# Table of formation energy, density and mean nearest-neighbour distance for crystals that contain magnesium

For 16 crystals that contain magnesium, the formation energy, density and mean nearest-neighbour distance were calculated with TPSS using VASP 6.6.1, and the results are given below. The column of mean atomic mass is derived from the formula alone and involves no calculation.

| crystal | formation energy (eV/atom) | density (g/cm³) | mean nearest-neighbour distance (Å) | mean atomic mass (u) |
|---|---|---|---|---|
| MgAuSn (half-Heusler) | -0.409 | 8.31 | 2.80 | 113.3 |
| MgHg2AsP (P3m1) | -0.005 | 7.99 | 2.74 | 106.3 |
| MgSnBiP (I2_12_12_1) | -0.137 | 5.16 | 2.66 | 95.7 |
| MgAgSn (half-Heusler) | -0.141 | 6.07 | 2.81 | 83.6 |
| MgCdTeS (R3m) | -0.826 | 4.20 | 2.62 | 74.1 |
| MgCd2AsP (P3m1) | -0.244 | 5.46 | 2.72 | 71.0 |
| Mg2Sn (antifluorite) | -0.185 | 3.56 | 2.94 | 55.8 |
| Mg3CdSe2S2 (Cm) | -1.208 | 3.31 | 2.51 | 50.9 |
| Mg4Ta2S9 (P-3c1) | -1.176 | 4.10 | 2.44 | 49.8 |
| Mg6SiSn2 (Immm) | -0.166 | 3.09 | 2.81 | 45.7 |
| Mg3CdS4 (Cm) | -1.284 | 2.74 | 2.47 | 39.2 |
| MgZn3O4 (I-42m) | -1.746 | 4.89 | 1.98 | 35.6 |
| Mg6SiGe2 (Immm) | -0.252 | 2.71 | 2.76 | 35.5 |
| MgS (P6_3mc) | -1.503 | 2.04 | 2.46 | 28.2 |
| MgTiO3 (R3c) | -3.012 | 3.86 | 1.91 | 24.0 |
| MgO (P6_3mc) | -2.683 | 2.77 | 1.98 | 20.2 |

A higher formation energy is, as a rule, accompanied by a larger mean nearest-neighbour distance. The tendency does not hold for MgHg2AsP and Mg2Sn. Although the formation energy of MgHg2AsP, -0.005 eV/atom, is higher than that of Mg2Sn, -0.185 eV/atom, its mean nearest-neighbour distance of 2.74 Å is smaller than the 2.94 Å of Mg2Sn. The same holds for MgSnBiP and MgAuSn: although the formation energy of MgSnBiP is higher, at -0.137 eV/atom against -0.409 eV/atom for MgAuSn, the mean nearest-neighbour distance of MgSnBiP is smaller, at 2.66 Å against 2.80 Å. Of the crystals, 3 contain oxygen. Their mean formation energy is -2.480 eV/atom, compared with -0.580 eV/atom for the remainder.